### Table of distance to the site's neighbours, maximum atomic spin moment and gap between filled and empty levels for point defects in crystals that contain oxygen

The table below holds the distance to the site's neighbours, maximum atomic spin moment and gap between filled and empty levels of 9 point defects in crystals that contain oxygen. All values were calculated with r2SCAN+D3(BJ)-ATM in the unnamed plane-wave code.

```
crystal	crystal structure	defect	mean distance to neighbours (Å)	max. spin moment of an atom (μB)	gap between filled and empty levels (eV)
MgO	rock salt	Pt-doped, cell of 54 atoms	2.2318	1.3	1.739
BeO	P4_2/mnm	Sb-doped, cell of 64 atoms	2.1808	0.2	1.379
Ta2O5	Pmmn	5% C	2.1648	0.0	0.795
InAgO2	R-3m	Zn-doped, cell of 28 atoms	2.1203	0.1	0.000
Ba2LaTaO6	R-3	N-doped, cell of 30 atoms	2.0710	0.7	1.055
SrTiO3	I4/mcm	Re-doped, cell of 40 atoms	1.9748	1.4	0.421
K2TaNbO6	P4/mmm	Ru-doped, cell of 40 atoms	1.9646	1.5	0.827
GaAgO2	Pna2_1	Zn-doped, cell of 32 atoms	1.9448	0.1	0.000
LaCO	C2/m	P-doped, cell of 24 atoms	1.6173	0.2	0.395
```

The distance to the site's neighbours ranges from 1.6173 Å for P-doped LaCO to 2.2318 Å for Pt-doped MgO. As a tendency, crystals whose gap between filled and empty levels is larger also have a larger distance to the site's neighbours. A counterexample is Ru-doped K2TaNbO6, whose gap between filled and empty levels of 0.827 eV is larger than the 0.000 eV of Zn-doped InAgO2, while its distance to the site's neighbours, 1.9646 Å, is smaller than the 2.1203 Å found for Zn-doped InAgO2.